Each row of the table below is one of 8 crystals of space group I-42m. The columns give the volume per atom, band gap and lattice parameter c, which we calculated with PBEsol+D3(BJ) in GPAW 26.7.0.

| crystal | volume per atom (Å³) | band gap (eV) | c (Å) |
|---|---|---|---|
| In2CdSnAs4 | 27.136 | 0.00 | 11.9471 |
| CdCu2SnSe4 | 23.259 | 0.00 | 11.2703 |
| CdCu2GeSe4 | 21.969 | 0.00 | 10.8973 |
| Cu2ZnSnSe4 | 21.975 | 0.00 | 11.2048 |
| ZnCu2GeS4 | 17.778 | 0.50 | 10.4622 |
| In2CdSnP4 | 24.449 | 0.60 | 11.5385 |
| In2CdSe4 | 26.505 | 0.66 | 11.4614 |
| Mg2AlAuTe4 | 30.207 | 1.31 | 12.3893 |

The largest lattice parameter c in the table belonged to Mg2AlAuTe4, with 12.3893 Å, and the smallest to ZnCu2GeS4, with 10.4622 Å. Next we compared the lattice parameter c with the volume per atom. Crystals with a larger lattice parameter c mostly had a larger volume per atom as well, though not in every case.

The trend breaks for In2CdSnP4 and In2CdSe4. Although the lattice parameter c of In2CdSnP4 is larger (11.5385 Å, compared with 11.4614 Å for In2CdSe4), the volume per atom of In2CdSnP4 is smaller (24.449 Å³, compared with 26.505 Å³). The 4 crystals that contain copper had a mean lattice parameter c of 10.9587 Å. For the other crystals the mean was 11.8341 Å.